Calculations with HSE06 in the unnamed plane-wave code provide the mean nearest-neighbour distance and lattice parameter c of the 10 crystals of space group R-3 that contain tin shown in the table below.

```
crystal,mean nearest-neighbour distance (Å),c (Å)
PdSnCl6,2.4601,16.9914
CuAg5Sn6,2.7525,16.7244
Ni5AuSn6,2.5588,15.4352
CaSnO3,2.0976,15.3296
CdSnO3,2.0821,15.0708
MnSnO3,2.0551,14.5090
SnPb3O6,2.1760,14.1944
ZnSnO3,2.0328,14.1193
MgSnO3,2.0326,14.1046
CoSnO3,2.0345,14.0878
```

The lattice parameter c is largest for PdSnCl6, at 16.9914 Å, and smallest for CoSnO3, at 14.0878 Å. In general, the mean nearest-neighbour distance increases with the lattice parameter c, although the correspondence is not strict. CdSnO3 departs from this trend. Its lattice parameter c is larger than that of SnPb3O6 (15.0708 Å against 14.1944 Å), yet its mean nearest-neighbour distance is smaller (2.0821 Å against 2.1760 Å).